## Calculated electron affinity, band gap and ionisation energy of films that contain oxygen

Below are 9 films that contain oxygen with their electron affinity, band gap and ionisation energy. All values were calculated with vdW-DF using SIESTA. The geometries come from a prior relaxation with PBE.

| crystal | crystal structure | film | electron affinity (eV) | band gap (eV) | ionisation energy (eV) |
|---|---|---|---|---|---|
| TiO2(001) | rutile | 4.5 Å | 3.946 | 1.33 | 5.28 |
| MgGeO3(001) | C2/c | 7.7 Å | 4.740 | 1.62 | 6.36 |
| Ba2CaMoO6(110) | Fm-3m | 6.0 Å | 2.132 | 2.46 | 4.60 |
| V2Cd2O7(110) | C2/m | 16.6 Å | 4.605 | 2.56 | 7.17 |
| PbSbAsO6(11-20) | P312 | 5.2 Å | 3.972 | 2.72 | 6.69 |
| LiTaO3(11-20) | R3c | 7.8 Å | 4.054 | 3.02 | 7.07 |
| AlGaO3(100) | C2/m | 5.9 Å | 3.992 | 3.05 | 7.04 |
| BiVO4(110) | I4_1/amd | 5.2 Å | 4.482 | 3.16 | 7.64 |
| Al2O3(0001) | R-3c | 8.7 Å | 1.992 | 4.82 | 6.81 |

Where the ionisation energy is higher, the band gap is mostly larger too. Compare V2Cd2O7(110) with Al2O3(0001): ionisation energy 7.17 eV against 6.81 eV, band gap 2.56 eV against 4.82 eV. The ionisation energy of V2Cd2O7(110) is higher, yet its band gap is smaller. PbSbAsO6(11-20) and Al2O3(0001) have nearly the same ionisation energy (6.69 eV and 6.81 eV) but clearly different band gap (2.72 eV and 4.82 eV).